Calculated values of band gaps are given for 15 crystals of space group Cmmm that contain tin. The calculations used PBE in FLEUR. Before the calculations, the structures were relaxed using PBEsol. Mean atomic masses are given for reference and follow from the formulae. PBE tends to give band gaps below the measured values.

```
crystal     mean atomic mass (u)  band gap (eV)
HfSnO4                     60.20           2.42
SnPb3S4                   108.57           0.00
SnPb3Te4                  156.34           0.31
Si3SnO8                    27.58           3.37
SnPb7Se4S4                125.83           0.00
SiGe2SnO8                  35.00           1.83
SiGeSn2O8                  38.84           1.50
LaSn2                     125.44           0.00
Sn4SeS3                    81.25           0.00
Hf4TlSn2                  165.11           0.00
TiSnO4                     38.43           1.76
Ti2SnPb3O9                 65.34           2.37
ZrSnO4                     45.66           2.24
SnTeO4                     51.72           0.63
Hf4Tl2Sn                  177.35           0.00
```

Down one group of the periodic table, the band gap increases step by step: TiSnO4 1.76 eV, ZrSnO4 2.24 eV, HfSnO4 2.42 eV. Where the mean atomic mass is higher, the band gap is mostly smaller. Compare HfSnO4 with TiSnO4: the mean atomic mass is 60.20 u against 38.43 u, so higher for HfSnO4, while the band gap of HfSnO4 is larger, 2.42 eV against 1.76 eV. Averaged over the 8 crystals that contain oxygen, the band gap is 2.02 eV. The remaining crystals average 0.04 eV.